Net spin moment per atom and band gap for a set of crystals of three elements

Calculations with PBE0 in VASP 6.6.1 were carried out for 9 crystals of three elements, and the resulting net spin moment per atom and band gap are tabulated below. The calculations were performed on structures previously relaxed with r2SCAN. The mean atomic mass is included for reference. It is fixed by the formula and does not come from the calculations.

<table>
<tr><th>crystal</th><th>structure</th><th>net moment per atom (μB)</th><th>mean atomic mass (u)</th><th>band gap (eV)</th></tr>
<tr><td>TiCoF6</td><td>P4/mmm</td><td>0.375</td><td>27.60</td><td>0.0</td></tr>
<tr><td>NaMnBi</td><td>P4/nmm</td><td>0.000</td><td>95.64</td><td>1.8</td></tr>
<tr><td>MnCdTe2</td><td>R3m</td><td>1.250</td><td>105.64</td><td>2.1</td></tr>
<tr><td>MnCdTe2</td><td>Cm</td><td>0.000</td><td>105.64</td><td>2.8</td></tr>
<tr><td>Rb3Mo2Cl9</td><td>P6_3/mmc</td><td>0.286</td><td>54.81</td><td>3.1</td></tr>
<tr><td>Rb3Cr2Cl9</td><td>P6_3/mmc</td><td>0.429</td><td>48.53</td><td>4.6</td></tr>
<tr><td>MnSiN2</td><td>Pna2_1</td><td>0.000</td><td>27.76</td><td>4.7</td></tr>
<tr><td>RbNiCl3</td><td>P6_3/mmc</td><td>0.400</td><td>50.10</td><td>4.8</td></tr>
<tr><td>Na3CrF6</td><td>P-31c</td><td>0.300</td><td>23.50</td><td>6.9</td></tr>
</table>

When the mean atomic mass is compared with the net spin moment per atom, no consistent pattern is found for these crystals.